We consider 11 crystals that contain strontium. Their bulk modulus and formation energy were calculated at the WC level with SIESTA and are listed in the table.

\begin{tabular}{lrrr}
\hline
crystal & structure & bulk modulus (GPa) & formation energy (eV/atom) \\
\hline
BaSrHf2O6 & Fm-3m & 175.8 & -3.5809 \\
BaSrTiSnO6 & F-43m & 168.4 & -2.8611 \\
Sr2TiPbO6 & Fm-3m & 152.9 & -2.6133 \\
SrSb2O6 & P-31m & 98.2 & -1.9076 \\
Sr3PbO4 & Pm-3m & 97.8 & -2.5266 \\
SrPb3O4 & Pm-3m & 96.1 & -1.5407 \\
SrSi2 & CdI2 type & 57.7 & -0.4787 \\
Sr3PbO & Pm-3m & 47.8 & -1.6654 \\
SrCaPCl & P4/mmm & 44.2 & -1.7337 \\
SrSn2Pb & P4/mmm & 42.8 & -0.4799 \\
SrSnPb2 & P4/mmm & 41.2 & -0.4570 \\
\hline
\end{tabular}

- As a rule, though not without exceptions, the crystals with the higher formation energies show the lower bulk moduli.
- Compared with SrCaPCl, SrPb3O4 has a higher formation energy (−1.5407 eV/atom versus −1.7337 eV/atom) but a bulk modulus that is higher (96.1 GPa versus 44.2 GPa), contrary to the general tendency.
- The highest formation energy in the table belongs to SrSnPb2 (−0.4570 eV/atom), and the lowest to BaSrHf2O6 (−3.5809 eV/atom).
- Averaged over the 7 crystals that contain oxygen, the formation energy is −2.3851 eV/atom. For the remaining crystals, the average is −0.7873 eV/atom.

The calculations say nothing about whether all of these crystals can be made, and several of them exist so far only on paper.